Each of the 9 crystals that contain tellurium in the table has been treated with r2SCAN in VASP 6.6.1, and the band gap and volume per atom given there are the results of these calculations.

| crystal | structure | band gap (eV) | volume per atom (Å³) |
|---|---|---|---|
| In2Te | CdI2 type | 0.00 | 31.2 |
| Ca4Te3S | Pm-3m | 2.11 | 30.5 |
| Zn2PbTe2Se | Imm2 | 1.08 | 31.8 |
| Sn2Pb2Te3Se | Pmmm | 0.00 | 32.3 |
| HgPbTe2 | P3m1 | 0.57 | 41.2 |
| CaPb2TeO6 | Fm-3m | 3.06 | 14.1 |
| BeTe | NiAs type | 0.00 | 19.4 |
| SrCa2Te3 | Immm | 2.02 | 34.4 |
| YAl3Te4 | I422 | 0.00 | 27.7 |

Averaged over the 3 crystals that contain calcium, the band gap is 2.40 eV, whereas the others average 0.28 eV. Ordering the crystals by volume per atom does not bring any clear order into their values of band gap.